**Computed bulk modulus, Debye temperature and net spin moment per atom of crystals that contain gadolinium**

Below are calculated bulk modulus, Debye temperature and net spin moment per atom for 6 crystals that contain gadolinium. The calculations used PBEsol and ran in the unnamed code. Unlike the other values, the mean atomic mass is fixed by the formula alone.

```
crystal             bulk modulus (GPa)  elastic Debye temperature (K)  net moment per atom (μB)  mean atomic mass (u)
Gd2O3 (R-3c)                       136                            357                     2.800                    72
Gd4BiSbN4 (P4/mmm)                  45                            182                     2.468                   102
Gd3GaO6 (Cm)                        53                            259                     2.100                    64
Gd2C (R-3m)                         52                            205                     5.095                   109
Gd3GaO6 (R3)                       142                            368                     2.100                    64
GdGa3O6 (R3)                       174                            467                     0.700                    46
```

The bulk modulus and the Debye temperature rank the crystals identically. There is no exception.